For each of 6 point defects in crystals that contain calcium, the file records the maximum gap near the Fermi level and maximum atomic spin moment as calculated with SCAN using VASP 6.6.1. All structures were relaxed with r2SCAN in an earlier step, and were not relaxed again for these calculations.

| crystal | crystal structure | defect | max. gap near the Fermi level (eV) | max. spin moment of an atom (μB) |
|---|---|---|---|---|
| CsCaBr3 | P6_3/mmc | Br vacancy, cell of 29 atoms | 3.63 | 0.068 |
| CaH2CClO3 | C2/m | Sc-doped, cell of 32 atoms | 3.15 | 0.150 |
| CaMgF4 | I4_1md | Au-doped, cell of 24 atoms | 2.08 | 0.681 |
| SrCaTi2O6 | I-42m | Ti vacancy, cell of 39 atoms | 1.97 | 0.411 |
| CaMo2PbO8 | I-4 | 12.5% Cl | 1.86 | 0.771 |
| Ca2PbO4 | Pbam | Pb vacancy, cell of 27 atoms | 0.76 | 0.696 |

The largest maximum atomic spin moment in the table belongs to CaMo2PbO8 with 12.5% Cl (0.771 μB), and the smallest to the Br vacancy in CsCaBr3 (0.068 μB). In most cases, the entries with a larger maximum atomic spin moment are those with a smaller maximum gap near the Fermi level. One counter-example is Au-doped CaMgF4, whose maximum atomic spin moment of 0.681 μB is larger than the 0.411 μB of the Ti vacancy in SrCaTi2O6. Even so, its maximum gap near the Fermi level is larger, at 2.08 eV compared with 1.97 eV.